This memo covers 9 films with (010) faces. Their ionisation energy, electron affinity and band gap come from PBE0@PBE calculations run in GPAW and are given in the table that follows. The structures used here were first relaxed with PBEsol. The tabulated values were then calculated on those fixed structures.

\begin{tabular}{lrrrrr}
\hline
crystal & crystal structure & film & ionisation energy (eV) & electron affinity (eV) & band gap (eV) \\
\hline
ZnSb(010) & Pbca & 7.7 Å & 5.125 & 3.5 & 1.618 \\
Al2GaIn3As3P3(010) & Cm & 6.1 Å & 5.931 & 4.2 & 1.697 \\
SiGe(010) & Ama2 & 16.6 Å, H-capped & 5.272 & 3.2 & 2.048 \\
SnS(010) & Pnma & 8.0 Å & 5.854 & 3.6 & 2.303 \\
AlGaIn3As5(010) & Cm & 4.2 Å & 5.948 & 3.1 & 2.893 \\
SiGeO4(010) & Pc & 15.3 Å & 8.432 & 4.2 & 4.216 \\
GaAlN2(010) & Pmc2\_1 & 5.4 Å & 7.046 & 2.8 & 4.283 \\
ZrHfO4(010) & Pmmn & 8.9 Å & 6.636 & 1.0 & 5.619 \\
ZrO2(010) & Pnma & 3.4 Å & 8.765 & 1.7 & 7.111 \\
\hline
\end{tabular}

In most rows, a larger band gap is paired with a higher ionisation energy. Treat this as a tendency, not a rule. A counterexample: ZrHfO4(010) (band gap 5.619 eV, ionisation energy 6.636 eV) and SiGeO4(010) (band gap 4.216 eV, ionisation energy 8.432 eV). The band gap of ZrHfO4(010) is larger, yet its ionisation energy is lower.